Values of surface energy and minimum direct gap for 10 films with (110) faces. They were calculated in VASP 6.6.1 with PBEsol.

| crystal | crystal structure | film | surface energy (J/m²) | minimum direct gap (eV) |
|---|---|---|---|---|
| ScPO4(110) | I4_1/amd | 9.3 Å | 0.9 | 4.28 |
| BeTe(110) | zinc blende | 9.9 Å | 0.5 | 2.16 |
| Pb5Te2Se3(110) | C2/m | 8.3 Å | 0.4 | 0.89 |
| In2PN(110) | Pmc2_1 | 10.0 Å | 0.7 | 0.72 |
| MgGeAs2(110) | I-42d | 4.2 Å | 0.6 | 1.16 |
| RbBr(110) | CsCl type | 14.4 Å | 0.2 | 3.70 |
| Hg2SeS(110) | Pmc2_1 | 11.0 Å | 0.2 | 0.44 |
| AlAs(110) | zinc blende | 10.1 Å | 0.8 | 1.23 |
| CuCl(110) | zinc blende | 16.9 Å | -0.2 | 1.38 |
| CdTe(110) | zinc blende | 9.3 Å | 0.3 | 1.43 |

Minimum direct gap says little about surface energy in this set. No clear pattern shows. The surface energy of ScPO4(110) is 0.9 J/m², the highest here. The surface energy of CuCl(110) is -0.2 J/m², the lowest here.